The following table gives calculated values for the lattice parameter a and band gap of 9 crystals of space group R3 that contain oxygen. The calculations were carried out in GPAW 26.7.0 with WC.

```
crystal     a (Å)  band gap (eV)
ScAlGa2O6    5.05            3.6
ScGa3O6      5.11            3.2
ScAlGaInO6   5.18            3.1
ScGa2InO6    5.23            2.7
Li2NbVO6     5.07            2.6
HfZn2SnO6    5.31            2.4
YGa2InO6     5.36            2.3
ScGaIn2O6    5.35            2.3
Li2NbBiO6    5.24            1.6
```

In most cases, a crystal whose band gap is larger has a lattice parameter a that is smaller. The tendency does not hold for every pair. Compare ScAlGaInO6 and Li2NbVO6: ScAlGaInO6 has the larger band gap (3.1 eV against 2.6 eV), while its lattice parameter a is larger (5.18 Å against 5.07 Å). The lattice parameter a ranges from 5.05 Å for ScAlGa2O6 to 5.36 Å for YGa2InO6.